### Results for crystals of four elements: effective hole mass and minimum direct gap

The table lists the effective hole mass and minimum direct gap of 6 crystals of four elements. All values were calculated with vdW-DF-C09 in SIESTA 5.4.2. The crystal structures had been relaxed with PBE+D3(BJ) before these calculations.

```
crystal     structure  hole mass (mₑ)  minimum direct gap (eV)
CaCdH2F2         Cmmm             2.0                     3.53
BeCdH2F2         Cmmm             1.1                     3.20
WMo3SeS7         P3m1             0.9                     1.28
WMoSe3S          P3m1             0.9                     1.32
WMoSe2S2         P3m1             0.8                     1.49
GeSn3Se4S4       P3m1             0.7                     0.58
```

Where the minimum direct gap is larger, the effective hole mass is mostly larger too. An exception appears with WMoSe2S2 and WMo3SeS7. With 1.49 eV, WMoSe2S2 has the larger minimum direct gap, while WMo3SeS7 has 1.28 eV. The effective hole mass of WMoSe2S2, 0.8 mₑ, is smaller than the 0.9 mₑ of WMo3SeS7.